The table lists densities of states near the Fermi level for 7 crystals that contain silver, calculated with PBEsol in Elk 10.4.9. All crystal structures had first been relaxed with r2SCAN. The column of mean atomic mass follows directly from each formula.

```
crystal      structure  DOS within 0.2 eV of the Fermi level (states/eV per atom)  mean atomic mass (u)
AgW          CsCl type                                                      1.266                145.86
AgW2              Fmmm                                                      0.717                158.52
AgRe2             Fmmm                                                      0.627                160.10
In5Ni2Ag2Bi       P3m1                                                      0.477                111.62
In2Ag           P4/mmm                                                      0.346                112.50
SrAg2Si2        I4/mmm                                                      0.292                 71.91
Ag2PdH4         I4/mmm                                                      0.051                 46.60
```

As mean atomic mass rises, density of states near the Fermi level mostly rises too. AgRe2 and AgW break the pattern. The mean atomic mass of AgRe2 is higher (160.10 u against 145.86 u), but its density of states near the Fermi level is lower (0.627 states/eV per atom against 1.266 states/eV per atom). Of all entries, AgW has the highest density of states near the Fermi level (1.266 states/eV per atom) and Ag2PdH4 the lowest (0.051 states/eV per atom).